The table lists the elastic constant C44 and bulk modulus of 12 crystals that contain nitrogen, calculated with r2SCAN in the unnamed code.

```
crystal            C44 (GPa)  bulk modulus (GPa)
GeSn5N8 (I-4)          85.60                 104
NbN (I4_1md)          220.94                 331
InAlN2 (P3m1)          62.85                 168
GaInN2 (P3m1)          62.80                 160
TiAlN2 (P4/mmm)       212.99                 278
YScGaN3 (P3m1)         83.86                 197
Y2ScGaN4 (R-3m)        87.34                 187
TaNb2CN2 (P-6m2)      169.05                 318
In4PN3 (P-43m)         62.18                 113
Hf3MoN4 (P-6m2)        83.16                 288
Zr3MoN4 (P-6m2)       101.38                 273
TiMoN2 (P6_3/mmc)     224.76                 325
```

Bulk modulus and elastic constant C44 mostly rise together here. InAlN2 runs against this: its bulk modulus is higher than that of GeSn5N8 (168 GPa against 104 GPa), but its elastic constant C44 is lower (62.85 GPa against 85.60 GPa). TiAlN2 and Zr3MoN4 have nearly the same bulk modulus (278 GPa and 273 GPa) but clearly different elastic constant C44: 212.99 GPa against 101.38 GPa.

The calculations say nothing about whether all of these crystals can be made. Some have been described only on paper.